### Calculated formation energy, elastic constant C44 and elastic constant C33 of crystals of space group P4/nmm

The table below lists the formation energy, elastic constant C44 and elastic constant C33 of 11 crystals of space group P4/nmm, all calculated with MACE-MPA-0 in MACE 0.3.16.

| crystal | formation energy (eV/atom) | C44 (GPa) | C33 (GPa) |
|---|---|---|---|
| LaCoPS | -1.13 | 64.11 | 174.55 |
| CoNiSn4 | -0.14 | 24.85 | 147.82 |
| EuPdRuAs2 | -0.74 | 43.08 | 143.99 |
| GdSeS | -1.71 | 37.42 | 142.39 |
| Cu2Ag3 | 0.03 | 49.73 | 105.36 |
| LiGdSO | -2.47 | 12.49 | 104.91 |
| Li2CeP2 | -0.89 | 38.70 | 91.91 |
| GdAuSb2 | -0.68 | 39.44 | 87.99 |
| NaSnP | -0.06 | 0.29 | 71.36 |
| CuSnO2 | -1.01 | 8.67 | 45.25 |
| NaMnP | -0.47 | 29.21 | 32.34 |

Looking down the formation energy column, the largest value belongs to Cu2Ag3 (0.03 eV/atom) and the smallest to LiGdSO (-2.47 eV/atom). If we sort the crystals by formation energy, the elastic constant C33 goes up and down without a clear pattern.

These results do not settle whether each crystal can be made, and a few of them exist only on paper.